Density and lattice parameter a of crystals with the Heusler structure

Given below are density and lattice parameter a of 11 crystals with the Heusler structure, as calculated with MACE-MPA-0 using MACE. No calculation was needed for the mean atomic mass, which follows directly from the formula.

```
crystal  density (g/cm³)  a (Å)  mean atomic mass (u)
Ca2LiAl              1.7  7.599                 28.52
LiY2Al               3.7  7.269                 52.93
Sr2NdIn              4.9  8.364                108.58
Li2LuIn              6.5  6.774                 75.92
LiGa2Pd              7.1  6.182                 63.20
LiInAg2              7.7  6.638                 84.38
TiInNi2              8.1  6.128                 70.02
AlCu2Ru              8.1  5.926                 63.79
V2RuMo               8.8  6.084                 74.73
LiIn2Ir             10.2  6.545                107.20
BeOs2Si             14.6  5.744                104.39
```

Of all entries, Sr2NdIn has the largest lattice parameter a (8.364 Å) and BeOs2Si the smallest (5.744 Å). A larger lattice parameter a mostly goes with a lower density here. Against this trend, the density of LiIn2Ir (10.2 g/cm³) is higher than that of AlCu2Ru (8.1 g/cm³), even though the lattice parameter a of LiIn2Ir (6.545 Å) is larger than that of AlCu2Ru (5.926 Å).